**Computed maximum shift of a host atom and outward shift of the neighbours of point defects in crystals that contain aluminium**

For 13 point defects in crystals that contain aluminium, the table gives the maximum shift of a host atom and outward shift of the neighbours calculated with GFN1-xTB in tblite.

```
crystal      crystal structure                                                defect  max. shift of a host atom (Å)  mean outward shift of neighbours (Å)
Al2Ga2SbP3                 R3m                          Sb vacancy, cell of 31 atoms                          0.737                                  -0.5
AlIn4As2P3                 R3m            P vacancy (next to 4 In), cell of 29 atoms                          0.831                                  -0.5
AlGa4As5                   I-4           As vacancy (next to 4 Ga), cell of 39 atoms                          0.492                                  -0.5
Al2AsP                      Cm             P vacancy (site 3 of 3), cell of 35 atoms                          0.753                                  -0.4
Al4GaAs5                  Imm2  As vacancy (next to 2 Al and 2 Ga), cell of 29 atoms                          0.858                                  -0.3
Al2Ga4As3P3                 Cm  As vacancy (next to 2 Al and 2 Ga), cell of 35 atoms                          0.599                                  -0.3
AlGa3As2P2                 R3m             P vacancy (site 2 of 2), cell of 31 atoms                          0.575                                  -0.3
Al6SbAs2P3                  C2                    P-on-As antisite, cell of 36 atoms                          0.062                                  -0.1
Al4GaP5                   Imm2      P-on-Al antisite (site 2 of 2), cell of 30 atoms                          0.314                                   0.0
Al7GaAs4P4                Pmm2     As-on-P antisite (next to 4 Al), cell of 32 atoms                          0.060                                   0.1
Al2Ga3InP6                P3m1     In-on-Ga antisite (site 2 of 3), cell of 36 atoms                          0.165                                   0.2
Al3As2P                  I-4m2     P-on-Al antisite (next to 4 As), cell of 30 atoms                          0.163                                   0.2
AlAs               zinc blende                   As-on-Al antisite, cell of 32 atoms                          0.259                                   0.3
```

- The largest maximum shift of a host atom in the table belongs to the As vacancy in Al4GaAs5 (0.858 Å), the smallest to the As-on-P antisite in Al7GaAs4P4 (0.060 Å).
- Maximum shift of a host atom and outward shift of the neighbours tend to move in opposite directions here: a larger outward shift of the neighbours mostly comes with a smaller maximum shift of a host atom.
- One exception is the As vacancy in Al4GaAs5: its outward shift of the neighbours is larger than that of the As vacancy in AlGa4As5 (-0.3 Å against -0.5 Å), yet its maximum shift of a host atom is larger (0.858 Å against 0.492 Å).
- The As-on-Al antisite in AlAs and the P-on-As antisite in Al6SbAs2P3 also run against the trend. With 0.3 Å against -0.1 Å, the As-on-Al antisite in AlAs has the larger outward shift of the neighbours, but its maximum shift of a host atom of 0.259 Å is larger than the 0.062 Å found for the P-on-As antisite in Al6SbAs2P3.